Table of defect formation energy, maximum shift of a host atom, gap between filled and empty levels and outward shift of the neighbours for point defects in crystals that contain selenium

For 10 point defects in crystals that contain selenium, the defect formation energy, maximum shift of a host atom, gap between filled and empty levels and outward shift of the neighbours were calculated with PBE+D3(BJ) using VASP, and the results are collected in the following table.

```
crystal      crystal structure                                                                                          defect  defect formation energy (eV)  max. shift of a host atom (Å)  gap between filled and empty levels (eV)  mean outward shift of neighbours (Å)
Bi4Se3                    R-3m  Bi vacancy (next to 3 Bi and 3 Se), +0.8% biaxial strain in the (0001) plane, cell of 27 atoms                           1.6                          0.288                                     0.000                                 -0.15
WSeS                       R3m                                                                     S vacancy, cell of 35 atoms                           3.5                          0.096                                     0.636                                 -0.03
BiSb3Te4Se2                R3m                                               Se-on-Sb antisite (site 3 of 3), cell of 30 atoms                           1.2                          0.187                                     0.000                                 -0.03
WMoSe3S                   P3m1                                                      Se vacancy (site 1 of 3), cell of 23 atoms                           3.1                          0.044                                     0.000                                 -0.03
BiSb5Te6Se3                 Cm                                               Se-on-Sb antisite (site 1 of 5), cell of 30 atoms                           1.0                          0.230                                     0.000                                 -0.01
W2MoSe2S4                 P3m1                                                Mo-on-W antisite (site 1 of 2), cell of 36 atoms                          -0.3                          0.008                                     0.693                                  0.00
W2SeS3                     R3m                                                       W vacancy (next to 6 S), cell of 23 atoms                           6.4                          0.088                                     0.000                                  0.01
WSe2                  P6_3/mmc                                                              Se-on-W antisite, cell of 24 atoms                           5.6                          0.151                                     0.000                                  0.08
ZnSnSe2                    R3m                                                             Zn-on-Sn antisite, cell of 28 atoms                           0.2                          0.158                                     0.622                                  0.08
WMo3Se4S4                 P3m1                                               Se-on-Mo antisite (next to 6 S), cell of 36 atoms                           5.6                          0.170                                     0.000                                  0.12
```

In this table, the outward shift of the neighbours and the defect formation energy show no clear relation to each other. Of all the entries, the Bi vacancy in Bi4Se3 shows the smallest outward shift of the neighbours and the Se-on-Mo antisite in WMo3Se4S4 the largest, with values of -0.15 Å and 0.12 Å respectively. Grouping the table shows a difference in outward shift of the neighbours: a mean of -0.06 Å for the 3 crystals that contain bismuth, and 0.03 Å for the rest.

Defect energies here refer to neutral defects and to atoms exchanged with the pure elements.